The table lists the electron affinity, band gap and ionisation energy of 7 sheets that contain tellurium. All values were calculated with PBE in Quantum ESPRESSO.

```
crystal     electron affinity (eV)  band gap (eV)  ionisation energy (eV)
Ge4TeS3                       3.29           1.19                    4.48
TeO2                          3.48           2.60                    6.08
AlGa5Te5Se                    3.83           1.36                    5.20
CrSiTe3                       4.43           0.56                    4.99
CrSiTeS2                      4.53           0.95                    5.49
Hf3TeSeS4                     4.90           0.86                    5.76
Zr3TeS5                       5.08           0.82                    5.90
```

The band gap and the electron affinity mostly move in opposite ways. A crystal with a larger band gap usually has a smaller electron affinity. Compare Hf3TeSeS4 and CrSiTe3. The band gap is larger for Hf3TeSeS4, 0.86 eV against 0.56 eV. Still, the electron affinity of Hf3TeSeS4 is larger, 4.90 eV against 4.43 eV. Of all the crystals, TeO2 has the largest band gap. It is 2.60 eV. At the other end stands CrSiTe3, with 0.56 eV.